### Crystals that contain lithium: calculated bulk modulus, Drude plasma energy and basal-plane product of resistivity and mean free path

The following table gives the bulk modulus, Drude plasma energy and basal-plane product of resistivity and mean free path of 6 crystals that contain lithium, as calculated with r2SCAN in the unnamed plane-wave code.

```
crystal  structure  bulk modulus (GPa)  Drude plasma energy (eV)  basal-plane product of resistivity and mean free path (×10⁻¹⁶ Ω m²)
Li2F     CdI2 type                  34                      4.65                                                                 13.9
LiZnGe      P6_3mc                  58                      6.71                                                                 15.7
LiAgGe    P6_3/mmc                  65                      6.51                                                                 13.4
LiAuGe    P6_3/mmc                  74                      6.71                                                                 13.3
Li2YB2C     I4/mmm                  80                      3.96                                                                 13.6
LiCu2       P6/mmm                  86                      7.90                                                                  9.2
```

In most cases, a higher bulk modulus was accompanied by a smaller basal-plane product of resistivity and mean free path. A comparison of LiZnGe and Li2F gave a contrary result: LiZnGe had a higher bulk modulus (58 GPa, against 34 GPa for Li2F), but its basal-plane product of resistivity and mean free path was larger (15.7 ×10⁻¹⁶ Ω m², against 13.9 ×10⁻¹⁶ Ω m²). The bulk modulus was highest for LiCu2, at 86 GPa, and lowest for Li2F, at 34 GPa.